Using FLEUR with LDA (VWN), we computed the band gaps for a set of 13 crystals that contain calcium, listed in the table that follows. Before these calculations, all structures had been relaxed with PBE. The column with the mean atomic mass needs no calculation, since it follows from the chemical formula.

| crystal | band gap (eV) | mean atomic mass (u) |
|---|---|---|
| CaMgPt6O8 (Pm-3) | 0.0 | 85.18 |
| CsCaBr3 (P6_3/mmc) | 3.8 | 82.54 |
| SrCaBr4 (R-3m) | 3.6 | 74.55 |
| Ca3BiN (Pm-3m) | 0.4 | 68.64 |
| CaIrS3 (Cmcm) | 0.0 | 65.70 |
| CaIrS2O (Cmcm) | 0.0 | 62.48 |
| SrCaBr2Cl2 (R3m) | 4.1 | 59.73 |
| Ba2CaCl6 (I4/mmm) | 4.3 | 58.60 |
| Ca2CdSnS4 (P4/mmm) | 0.0 | 54.94 |
| Ca3SbN (Pm-3m) | 0.4 | 51.20 |
| Ca2SnO4 (Pbam) | 2.6 | 37.55 |
| Ca2ZrTiO6 (P4/mmm) | 1.5 | 31.52 |
| CaH2 (Pnma) | 2.7 | 14.03 |

Splitting the table helps here: crystals that contain bromine (3 of them) average 3.8 eV in band gap, the remaining ones 1.2 eV. There is no clear link between the band gap and the mean atomic mass in these results.